The data set covers 9 crystals that contain lithium. For each crystal it gives band gap and density, calculated with PBE using the unnamed code.

| crystal | structure | band gap (eV) | density (g/cm³) |
|---|---|---|---|
| NaLiCu2O4 | P-1 | 0.4 | 4.146 |
| Li3PSe2S2 | P-42_1m | 2.0 | 2.625 |
| Li2Ga4PtRh | R-3m | 0.0 | 8.492 |
| LiTi3O4 | Cmmm | 0.0 | 4.807 |
| NaLiNbSbO6 | R3 | 2.6 | 4.922 |
| Li4MnFe3As4O16 | Pm | 0.2 | 4.117 |
| LiMnAsO4 | Pnma | 0.7 | 3.979 |
| Li7SbO6 | R3 | 3.5 | 3.318 |
| Ca2LiOsO6 | Fm-3m | 0.0 | 5.393 |

Crystals with a higher density mostly have a smaller band gap. NaLiNbSbO6 and Li4MnFe3As4O16 are one exception to this. The density of NaLiNbSbO6 is higher (4.922 g/cm³ against 4.117 g/cm³). Its band gap is larger (2.6 eV against 0.2 eV). Expect small errors from PBE. Volumes come out slightly large, and densities slightly low.